We ran HSE06@PBE calculations in GPAW for 9 sheets that contain selenium. The table shows the resulting ionisation energy, minimum direct gap and electron affinity. The geometries come from an earlier relaxation with PBE+D3(BJ).

| crystal | form | ionisation energy (eV) | minimum direct gap (eV) | electron affinity (eV) |
|---|---|---|---|---|
| HfSn3Se8 | 2 layers | 6.42 | 0.88 | 5.61 |
| InBi2SbTe3Se3 | 2 layers | 5.38 | 0.95 | 4.64 |
| ZrHf3Se8 | 2 layers | 5.87 | 1.17 | 4.75 |
| Zr2HfSe6 | 2 layers | 5.89 | 1.33 | 4.79 |
| HfSn2Se6 | 2 layers | 6.27 | 1.50 | 5.36 |
| ZnCd3Se4 | 5 layers | 6.26 | 1.66 | 4.60 |
| MoSe2 | 2 layers | 5.21 | 2.10 | 3.61 |
| GaSe | turned 180°, Se over a hollow | 5.83 | 2.23 | 3.65 |
| SrSbSe3 | 2 layers | 6.44 | 2.39 | 4.40 |

On the whole, the electron affinity is smaller in crystals whose minimum direct gap is larger. An example against the trend: HfSn2Se6 has a minimum direct gap of 1.50 eV, InBi2SbTe3Se3 one of 0.95 eV. The electron affinity of HfSn2Se6 is 5.36 eV, which is larger than 4.64 eV for InBi2SbTe3Se3. The electron affinity ranges from 3.61 eV for MoSe2 to 5.61 eV for HfSn3Se8.